**Band gap and volume per atom of crystals that contain oxygen**

For 9 crystals that contain oxygen, the band gap and volume per atom given below were obtained from r2SCAN calculations performed in VASP. The mean atomic mass is not a result of the calculations but follows directly from the chemical formula.

| crystal | mean atomic mass (u) | band gap (eV) | volume per atom (Å³) |
|---|---|---|---|
| NdGaO3 (cubic perovskite) | 52.4 | 0.000 | 11.3 |
| KGaTeO (Pmm2) | 63.1 | 0.000 | 25.7 |
| Sr2WMoO6 (Fm-3m) | 55.1 | 0.000 | 12.9 |
| Hf2SiPbO8 (Pm) | 60.0 | 1.951 | 11.6 |
| Hf3TiO8 (Pm-3m) | 59.3 | 1.970 | 10.3 |
| La2ScInO6 (P4/mmm) | 53.4 | 2.846 | 13.8 |
| K2SiO3 (Cmcm) | 25.7 | 5.050 | 14.0 |
| Al2Si2O7 (C2/c) | 20.2 | 6.076 | 10.5 |
| LiAlO2 (R-3m) | 16.5 | 7.496 | 8.0 |

Across the table, mean atomic mass and band gap tend to run in opposite directions: crystals with a higher mean atomic mass mostly have a smaller band gap. Hf3TiO8 and NdGaO3 run counter to this trend. The mean atomic mass is 59.3 u for Hf3TiO8 and 52.4 u for NdGaO3, whereas the band gap is 1.970 eV and 0.000 eV, so that the band gap of Hf3TiO8 is larger despite its higher mean atomic mass.